Listed below are 8 films with (110) faces together with their electron affinity and minimum direct gap. All values were obtained from HSEsol calculations performed in VASP 6.6.1. The geometries used here were obtained from an earlier relaxation with PBE.

```
crystal      crystal structure    film  electron affinity (eV)  minimum direct gap (eV)
InP(110)           zinc blende   8.4 Å                     3.8                     1.90
NaLaO2(110)           I4_1/amd   5.1 Å                     1.6                     2.31
MgO(110)             rock salt  18.0 Å                     2.3                     3.52
SnS(110)                  Pnma   7.6 Å                     4.1                     1.57
LiAgF2(110)             Pmn2_1   8.5 Å                     4.6                     3.23
ZnTe(110)          zinc blende   8.7 Å                     3.3                     2.54
AlAs(110)          zinc blende   4.1 Å                     3.5                     2.82
CdS(110)           zinc blende  12.4 Å                     4.3                     2.36
```

Values of the minimum direct gap lie between 1.57 eV, for SnS(110), and 3.52 eV, for MgO(110). These data do not suggest a clear dependence of the electron affinity on the minimum direct gap.